### Computed mean nearest-neighbour distance and density of states near the Fermi level of crystals of space group P-3m1 that contain iridium

For 8 crystals of space group P-3m1 that contain iridium, the mean nearest-neighbour distance and density of states near the Fermi level were computed with r2SCAN in VASP 6.6.1. The table shows them.

| crystal | mean nearest-neighbour distance (Å) | DOS within 0.2 eV of the Fermi level (states/eV per atom) |
|---|---|---|
| Co2IrSi6 | 2.294 | 0.29 |
| Ir2RuSi6 | 2.441 | 0.44 |
| Cu2Ir | 2.552 | 0.67 |
| K2IrF6 | 2.136 | 0.79 |
| IrRu3 | 2.642 | 0.80 |
| IrRu | 2.641 | 0.85 |
| IrMo | 2.708 | 0.86 |
| PdIr5 | 2.707 | 0.99 |

The mean nearest-neighbour distance ranges from 2.136 Å for K2IrF6 to 2.708 Å for IrMo. There is a tendency for the density of states near the Fermi level to be higher in crystals whose mean nearest-neighbour distance is larger. An exception is Ir2RuSi6: its mean nearest-neighbour distance is larger than that of K2IrF6 (2.441 Å against 2.136 Å), yet its density of states near the Fermi level is lower (0.44 states/eV per atom against 0.79 states/eV per atom).